Values for minimum direct gap and volume per atom of 10 crystals of space group P4/mmm come from rev-vdW-DF2 calculations run in CP2K. Only the mean atomic mass is not a calculated value. It follows from the formula.

\begin{tabular}{lrrr}
\hline
crystal & mean atomic mass (u) & minimum direct gap (eV) & volume per atom (Å³) \\
\hline
CsSnI2Br & 117 & 0.5 & 46.41 \\
K3BaSe2Br & 70 & 0.6 & 41.01 \\
ScAlN2 & 25 & 0.7 & 10.10 \\
Hf2SeSCl4 & 76 & 0.8 & 30.91 \\
K2PdBr4 & 72 & 0.9 & 33.37 \\
K2PdF4 & 37 & 1.2 & 18.51 \\
Cs2CaSnBr6 & 90 & 1.3 & 38.77 \\
HfPbSO2 & 90 & 1.5 & 17.36 \\
K2TaNbO6 & 45 & 1.9 & 12.85 \\
Ba2ZrTiO6 & 51 & 2.0 & 14.11 \\
\hline
\end{tabular}

Where the volume per atom is larger, the mean atomic mass is mostly higher as well. An exception: K3BaSe2Br has a larger volume per atom than HfPbSO2 (41.01 Å³, 17.36 Å³), and still its mean atomic mass is lower (70 u, 90 u).